Formation energy, density and mean nearest-neighbour distance of crystals that contain tin

Here are calculated formation energy, density and mean nearest-neighbour distance for 12 crystals that contain tin. The calculations were done with PBEsol in GPAW. I took the mean atomic mass straight from the formula, not from the calculations.

| crystal | structure | mean atomic mass (u) | formation energy (eV/atom) | density (g/cm³) | mean nearest-neighbour distance (Å) |
|---|---|---|---|---|---|
| Zn5AlAgSn | R3m | 72.6 | 0.0922 | 6.976 | 2.5982 |
| Cu5Ag4Sn2Sb | Cm | 92.4 | 0.0613 | 9.592 | 2.7399 |
| Si3Ge4Sn | Cm | 61.7 | 0.0586 | 4.441 | 2.4297 |
| ZnSnN2 | R3m | 53.0 | 0.0416 | 6.546 | 2.0348 |
| Al3Cu12Sn | P-6m2 | 60.1 | -0.1437 | 7.953 | 2.5599 |
| GeSnBi2Te5 | P1 | 138.6 | -0.1526 | 7.123 | 2.9371 |
| Cu3Au5Sn8 | P2/m | 132.8 | -0.1723 | 10.548 | 2.6874 |
| Ge2SnS3 | Cm | 60.0 | -0.3397 | 4.762 | 2.5677 |
| LuZnSn | Ima2 | 119.7 | -0.4145 | 9.376 | 2.7177 |
| Sn4Pb4TeSe3S4 | R3m | 112.3 | -0.4621 | 7.062 | 2.9145 |
| MgAg2SnS4 | I-4 | 60.9 | -0.5556 | 4.354 | 2.4456 |
| Y4Hf3SnO14 | R-3m | 56.1 | -3.3685 | 7.289 | 2.1105 |

Of all entries, GeSnBi2Te5 has the largest mean nearest-neighbour distance, at 2.9371 Å, and ZnSnN2 has the smallest, at 2.0348 Å. As a rule, the larger the mean nearest-neighbour distance, the higher the mean atomic mass, although the trend is not strict. One exception is Ge2SnS3: its mean nearest-neighbour distance is larger than that of Si3Ge4Sn (2.5677 Å against 2.4297 Å), yet its mean atomic mass is lower (60.0 u against 61.7 u).